**Calculated mean nearest-neighbour distance, density and maximum zone-centre phonon frequency without LO shift for crystals that contain potassium**

The table below covers 6 crystals that contain potassium. Its columns give the mean nearest-neighbour distance, density and maximum zone-centre phonon frequency without LO shift. None of these values was measured. They come from SCAN calculations in VASP. The mean atomic mass is listed for comparison. It is worked out from the formula alone.

\begin{tabular}{lrrrr}
\hline
crystal & mean nearest-neighbour distance (Å) & density (g/cm³) & mean atomic mass (u) & max. phonon at Γ, no LO shift (cm⁻¹) \\
\hline
KMgH3 (cubic perovskite) & 2.152 & 1.8 & 13 & 1173 \\
KMgCl3 (cubic perovskite) & 2.674 & 2.3 & 34 & 285 \\
K3Sb (Fm-3m) & 3.653 & 2.6 & 60 & 124 \\
KMgF3 (cubic perovskite) & 2.142 & 3.2 & 24 & 492 \\
K3Bi (Fm-3m) & 3.720 & 3.4 & 82 & 108 \\
KAgI2 (P-3m1) & 3.191 & 4.7 & 100 & 134 \\
\hline
\end{tabular}

The highest maximum zone-centre phonon frequency without LO shift belongs to KMgH3 (1173 cm⁻¹). The lowest maximum zone-centre phonon frequency without LO shift belongs to K3Bi (108 cm⁻¹). The mean nearest-neighbour distance and the maximum zone-centre phonon frequency without LO shift mostly move in opposite directions here. Where the mean nearest-neighbour distance is larger, the maximum zone-centre phonon frequency without LO shift is usually lower. The tendency does not always hold. For KMgH3 the mean nearest-neighbour distance is 2.152 Å, for KMgF3 it is 2.142 Å. The maximum zone-centre phonon frequency without LO shift of KMgH3 is 1173 cm⁻¹, which is higher than the 492 cm⁻¹ of KMgF3. Here is a pair with almost the same mean nearest-neighbour distance: KMgH3 at 2.152 Å, KMgF3 at 2.142 Å. The maximum zone-centre phonon frequency without LO shift tells them apart. It is 1173 cm⁻¹ for KMgH3 and 492 cm⁻¹ for KMgF3.